Calculations with HSE06+D3(BJ) in VASP 6.6.1 provided the minimum direct gaps of the 13 crystals that contain zirconium in the table. The structures used in these calculations had previously been relaxed with r2SCAN+D3(BJ). The column of mean atomic masses follows from the formulas and requires no calculation of the crystals.

```
crystal   structure  mean atomic mass (u)  minimum direct gap (eV)
ZrSn3Se8      P-3m1                 89.93                    0.895
ZrSeS          P2/m                 67.42                    1.398
ZrSe2           R3m                 83.06                    1.577
ZrSn3S8          Cm                 58.65                    1.633
ZrS2       P6_3/mmc                 51.78                    1.677
ZrHf4S10       C2/m                 75.05                    1.800
ZrSe2          R-3m                 83.06                    1.854
ZrSeS          P3m1                 67.42                    2.067
ZrS2      CdI2 type                 51.78                    2.396
ZrHfS4        P-3m1                 66.33                    2.417
ZrS2           R-3m                 51.78                    2.430
ZrMo2O8        C2/m                 37.37                    4.454
ZrO2           R-3m                 41.07                    5.727
```

The largest minimum direct gap in the table is found for ZrO2, with 5.727 eV. The smallest minimum direct gap is that of ZrSn3Se8, with 0.895 eV. A larger minimum direct gap is mostly accompanied by a lower mean atomic mass in this table. Although the minimum direct gap of ZrSe2 (R-3m) (1.854 eV) is larger than that of ZrSeS (P2/m) (1.398 eV), the mean atomic mass of ZrSe2 (R-3m) (83.06 u) is higher than that of ZrSeS (P2/m) (67.42 u). The mean minimum direct gap is 1.558 eV over the 5 entries that contain selenium and 2.817 eV over all other entries.